# Distance to the site's neighbours and change in volume per atom of point defects in crystals that contain sulfur from calculation

Using CHGNet 0.3.0+D3(BJ) in the chgnet package, we calculated the distance to the site's neighbours and change in volume per atom of 9 point defects in crystals that contain sulfur, which the table below summarizes.

| crystal | crystal structure | defect | mean distance to neighbours (Å) | change in volume (%) |
|---|---|---|---|---|
| ZnS | P6_3mc | 25% Ga | 2.4318 | 2.8 |
| CdS | wurtzite | 12.5% Sb | 2.6629 | 1.5 |
| ZnCd2S3 | Imm2 | P-doped, cell of 30 atoms | 2.3868 | 0.3 |
| SnS2 | CdI2 type | 12.5% P, −1.6% biaxial strain in the (0001) plane | 2.5651 | 0.2 |
| SrSnS3 | Pnma | 25% In | 2.6343 | 0.1 |
| SnSeS | P3m1 | 6.67% P | 2.5838 | 0.0 |
| ZrSnS4 | P3m1 | 6.25% Sb | 2.7169 | −0.2 |
| MoS2 | P6_3/mmc | 25% Cu | 2.3439 | −0.4 |
| Mo2SeS3 | P3m1 | 16.7% P | 2.4371 | −1.3 |

The distance to the site's neighbours is largest for ZrSnS4 with 6.25% Sb (2.7169 Å) and smallest for MoS2 with 25% Cu (2.3439 Å). Ordering the crystals by change in volume per atom does not produce a recognizable trend in the distance to the site's neighbours.